Crystals of space group Pm-3m: calculated formation energy, volume per atom and elastic constant C12

We calculated the formation energy, volume per atom and elastic constant C12 of 10 crystals of space group Pm-3m with PET-OMat-S in UPET. The results are collected in the table.

<table>
<tr><th>crystal</th><th>formation energy (eV/atom)</th><th>volume per atom (Å³)</th><th>C12 (GPa)</th></tr>
<tr><td>GaFe3P</td><td>0.1992</td><td>14.460</td><td>−1.47</td></tr>
<tr><td>YAg3B</td><td>0.1065</td><td>18.003</td><td>53.88</td></tr>
<tr><td>Li3VTe4</td><td>0.0265</td><td>26.659</td><td>−0.46</td></tr>
<tr><td>Cr4C3N</td><td>−0.0073</td><td>8.538</td><td>93.76</td></tr>
<tr><td>Ag8SeS3</td><td>−0.0084</td><td>20.764</td><td>71.26</td></tr>
<tr><td>CdNi3N</td><td>−0.0869</td><td>11.429</td><td>129.75</td></tr>
<tr><td>Al8Pt7Ru</td><td>−0.9247</td><td>14.544</td><td>181.40</td></tr>
<tr><td>Ti4C3N</td><td>−1.1347</td><td>10.029</td><td>121.88</td></tr>
<tr><td>Zr4C3N</td><td>−1.1851</td><td>12.820</td><td>99.14</td></tr>
<tr><td>Hf4C3N</td><td>−1.2674</td><td>12.305</td><td>107.52</td></tr>
</table>

The formation energy and the elastic constant C12 tend to run in opposite directions: a higher formation energy usually comes with a lower elastic constant C12. CdNi3N does not follow this tendency: its formation energy is higher than that of Zr4C3N (−0.0869 eV/atom compared with −1.1851 eV/atom), yet its elastic constant C12 is higher (129.75 GPa compared with 99.14 GPa). The highest elastic constant C12 belongs to Al8Pt7Ru (181.40 GPa). The lowest belongs to GaFe3P (−1.47 GPa).